For 10 crystals that contain platinum, the table gives the maximum zone-centre phonon frequency without LO shift, density and Fermi velocity as calculated with optB88-vdW in SIESTA 5.4.2.

| crystal | structure | max. phonon at Γ, no LO shift (cm⁻¹) | density (g/cm³) | mean Fermi velocity (×10⁵ m/s) |
|---|---|---|---|---|
| Li2GaPt | F-43m | 448 | 8.2 | 8.45 |
| PdPtS2 | R3m | 297 | 8.4 | 5.50 |
| FeCoNiPt | Pmmm | 244 | 12.3 | 3.61 |
| FePt | P4/mmm | 226 | 14.8 | 4.96 |
| NiPtRu2 | Pmmm | 211 | 13.8 | 2.83 |
| AlPt3 | Cu3Au type | 205 | 16.7 | 3.86 |
| AlPt | CsCl type | 200 | 12.2 | 10.45 |
| ZnAgPt2 | Pmmm | 199 | 14.8 | 7.81 |
| FePt3 | Cu3Au type | 176 | 17.7 | 2.86 |
| TiPt3 | Cu3Au type | 170 | 17.0 | 2.51 |

The density mostly decreases as the maximum zone-centre phonon frequency without LO shift increases: a higher maximum zone-centre phonon frequency without LO shift usually comes with a lower density. The tendency does not hold for FePt and AlPt. With a maximum zone-centre phonon frequency without LO shift of 226 cm⁻¹, FePt exceeds AlPt (200 cm⁻¹) in this respect, but its density of 14.8 g/cm³ is higher than that of AlPt, which is 12.2 g/cm³. The maximum zone-centre phonon frequency without LO shift ranges from 170 cm⁻¹ for TiPt3 to 448 cm⁻¹ for Li2GaPt.